Volume per atom and density of crystals of four elements

Here are 11 crystals of four elements, each with its volume per atom and density. The numbers come from calculations with MACE-MPA-0, run in MACE.

```
crystal              volume per atom (Å³)  density (g/cm³)
LaGdRu6Sn4 (P6/mmm)                  20.0              9.6
ZrHfTa2O8 (Pm)                       11.1              9.5
Al3NiRhIr (P4mm)                     13.1              9.2
SrNd4PbO8 (Amm2)                     17.2              6.9
La3Al2GaO9 (P-3m1)                   11.4              6.7
Ti2NiPtSi4 (Pm)                      14.7              6.5
Y3AlGaN5 (Cm)                        12.9              5.6
ZrNbV2Si4 (Pmm2)                     15.2              5.5
GaInCdTe4 (P222)                     35.7              5.4
Li2TaNbO6 (C2/c)                     12.6              5.0
ZrTiGe2O8 (C222)                     12.2              4.7
```

For this set of crystals, the volume per atom does not track the density. Every density here comes from one relation. It is the mean atomic mass, in u, over the volume per atom, in Å³. Multiplying by 1.6605 gives g/cm³.